## Calculated volume per atom and c-axis lattice thermal conductivity at 300 K of crystals of three elements

Listed below are 9 crystals of three elements together with their volume per atom and c-axis lattice thermal conductivity at 300 K, as calculated with PET-OMat-S in UPET.

```
crystal   structure  volume per atom (Å³)  c-axis lattice thermal conductivity at 300 K (W/(m K))
RbBiSe2        R-3m                33.040                                                    0.89
RbLaSe2        R-3m                34.740                                                    1.35
Cd3Te2S        P3m1                32.770                                                    2.93
Li4SeS       P4/mmm                16.677                                                    5.73
Al2CdS4         I-4                23.287                                                    6.15
MgHfO3          R3c                11.604                                                   10.80
SrHgO2         R-3m                21.132                                                   11.96
Al2In3N5      I-4m2                13.683                                                   26.92
B3SbAs2        P3m1                15.471                                                  162.54
```

On the whole, the volume per atom is smaller in crystals whose c-axis lattice thermal conductivity at 300 K is higher, although not in every case. The tendency breaks down for B3SbAs2 and MgHfO3: B3SbAs2 has the higher c-axis lattice thermal conductivity at 300 K of the two (162.54 W/(m K) against 10.80 W/(m K)), yet its volume per atom (15.471 Å³) is larger than that of MgHfO3 (11.604 Å³). The c-axis lattice thermal conductivity at 300 K spans a range from 0.89 W/(m K) for RbBiSe2 to 162.54 W/(m K) for B3SbAs2.